# Calculated mean nearest-neighbour distance, formation energy and density for crystals that contain gold

This update covers 15 crystals that contain gold, with the mean nearest-neighbour distance, formation energy and density of each calculated with r2SCAN in GPAW 26.7.0.

```
crystal             mean nearest-neighbour distance (Å)  formation energy (eV/atom)  density (g/cm³)
MgAlAu2 (P6_3/mmc)                                 2.70                       -0.54             10.3
Li2GaAu (F-43m)                                    2.68                       -0.53              7.8
BaGaAu4 (P6/mmm)                                   2.92                       -0.39             11.6
RbIn6Au4 (P-6m2)                                   2.93                       -0.34             10.0
CuAgAu4Sn6 (P3m1)                                  2.77                       -0.08             10.4
CuAu (CsCl type)                                   2.67                       -0.05             14.7
CoAuSn2 (P-3m1)                                    2.62                       -0.04             10.6
Au3Pb (Pmmn)                                       2.89                       -0.04             15.5
In2AuSn2Sb (R3m)                                   2.89                       -0.03              7.9
Be4CdAu3 (R3)                                      2.46                       -0.02             11.5
Au2PdSn (P-6m2)                                    2.77                       -0.01             12.3
Ag2AuSn (F-43m)                                    2.92                        0.00             11.5
Au2PdPt (P-6m2)                                    2.82                        0.00             17.5
Ag5AuSn6 (P-3m1)                                   2.83                        0.05              8.7
Ni2AuSn (F-43m)                                    2.68                        0.11             12.1
```

The mean nearest-neighbour distance and the density don't seem to be connected in any clear way here.